# Films that contain fluorine: minimum direct gap and electron affinity

For 7 films that contain fluorine, the minimum direct gap and electron affinity were calculated with PBEsol in Quantum ESPRESSO, and the results are collected below.

| crystal | crystal structure | film | minimum direct gap (eV) | electron affinity (eV) |
|---|---|---|---|---|
| SrCaF4(110) | – | 8 Å, Ca at the surface | 5.7 | 1.2 |
| Na4H2ClF(11-20) | – | 7 Å, F at the surface | 2.9 | 1.1 |
| CaPbF4(010) | P2_1/m | 3.8 Å | 5.2 | 2.0 |
| ZrSiN2F2(010) | Fdd2 | 4.9 Å | 2.7 | 3.7 |
| NaTlGeF6(110) | F-43m | 11.7 Å | 5.3 | 2.4 |
| Li4NF(001) | I4_1/a | 4.9 Å | 0.8 | 1.7 |
| NaAgH2F4(010) | C2/m | 3.5 Å | 3.2 | 3.0 |

Sorting the crystals by minimum direct gap leaves their electron affinity without any recognisable pattern. The largest electron affinity belongs to ZrSiN2F2(010) (3.7 eV) and the smallest to Na4H2ClF(11-20) (1.1 eV).